## A table of density and lattice parameter a for crystals of space group Fm-3m that contain fluorine

The table lists the density and lattice parameter a of 15 crystals of space group Fm-3m that contain fluorine, calculated with MACE-MPA-0+D3(BJ) in MACE. The mean atomic mass is taken from the formula, so it is not an output of the calculations.

| crystal | density (g/cm³) | a (Å) | mean atomic mass (u) |
|---|---|---|---|
| RbKMg2F6 | 3.6 | 8.0936 | 28.72 |
| K2SiF6 | 2.7 | 8.1310 | 24.47 |
| K2NaAlF6 | 3.0 | 8.1586 | 24.22 |
| Na3InF6 | 3.2 | 8.5347 | 29.78 |
| Rb2MnF6 | 3.5 | 8.6236 | 37.76 |
| Na2InAgF6 | 3.6 | 8.9047 | 38.27 |
| RbKCd2F6 | 4.3 | 8.9311 | 46.34 |
| Rb2KFeF6 | 3.5 | 8.9486 | 37.99 |
| RbKCa2F6 | 2.9 | 8.9618 | 31.87 |
| Rb2KCrF6 | 3.5 | 8.9633 | 37.60 |
| K2InAgF6 | 3.8 | 8.9798 | 41.49 |
| Cs2SiF6 | 3.7 | 8.9951 | 45.32 |
| Cs2MnF6 | 3.9 | 9.0366 | 48.31 |
| Rb2InAgF6 | 4.5 | 9.0493 | 50.76 |
| Cs2InAgF6 | 5.2 | 9.1731 | 60.25 |

The largest lattice parameter a belongs to Cs2InAgF6, at 9.1731 Å, while RbKMg2F6 has the smallest, at 8.0936 Å. The mean atomic mass and the lattice parameter a tend to rise together: a higher mean atomic mass usually goes with a larger lattice parameter a. Na2InAgF6 goes against this tendency: its mean atomic mass is higher than that of RbKCa2F6 (38.27 u against 31.87 u), yet its lattice parameter a is smaller (8.9047 Å against 8.9618 Å).